# Crystals with the fcc structure compared by density of states near the Fermi level, volume per atom, Fermi velocity and transverse speed of sound

Here are 6 crystals with the fcc structure, each with its density of states near the Fermi level, volume per atom, Fermi velocity and transverse speed of sound as calculated by optB86b-vdW. The calculations were run in VASP.

| crystal | DOS within 0.2 eV of the Fermi level (states/eV per atom) | volume per atom (Å³) | mean Fermi velocity (×10⁵ m/s) | transverse speed of sound (km/s) |
|---|---|---|---|---|
| Au | 0.288 | 17.49 | 13.35 | 1.075 |
| Ag | 0.266 | 17.09 | 14.10 | 1.745 |
| Cu | 0.297 | 11.66 | 11.09 | 2.433 |
| Ni | 1.693 | 10.60 | 2.77 | 3.278 |
| Co | 1.175 | 10.59 | 3.67 | 3.416 |
| Ru | 1.080 | 13.62 | 6.83 | 3.911 |

There is a general tendency in the table for a higher transverse speed of sound to go along with a higher density of states near the Fermi level. One exception is Ru. Its transverse speed of sound of 3.911 km/s is higher than the 3.278 km/s of Ni, but its density of states near the Fermi level, at 1.080 states/eV per atom, is lower than that of Ni, at 1.693 states/eV per atom. Of all the crystals in the table, Ru has the highest transverse speed of sound, at 3.911 km/s, and Au has the lowest, at 1.075 km/s.